## Overview of distance to the site's neighbours and change in volume per atom in point defects in crystals that contain tin

For 8 point defects in crystals that contain tin, the distance to the site's neighbours and change in volume per atom were calculated with PET-OMAD-S in UPET. The results are given below.

```
crystal    crystal structure                                              defect  mean distance to neighbours (Å)  change in volume (%)
Si2GeSnC2               P3m1                           P-doped, cell of 36 atoms                            2.342                   3.0
Sn                    I4/mmm                                            12.5% Pb                            3.306                   2.2
IrSn2               fluorite                          Bi-doped, cell of 24 atoms                            2.797                   1.1
Cu3Ag3Sn2               Pmm2  8.33% Cd, −0.75% biaxial strain in the (100) plane                            2.885                   0.6
CuAuSn8                 C222                                            12.5% Sb                            2.957                   0.1
GeSn2C                 P-4m2                          In-doped, cell of 32 atoms                            2.443                  −0.3
NaSn5                P-42_1m                                               5% Cd                            2.863                  −0.6
GeSn                   P-3m1                                               25% P                            2.531                  −1.3
```

At 3.0 %, the change in volume per atom of P-doped Si2GeSnC2 is the largest in the set. The change in volume per atom of GeSn with 25% P, −1.3 %, is the smallest. Knowing the change in volume per atom of a crystal here says little about its distance to the site's neighbours.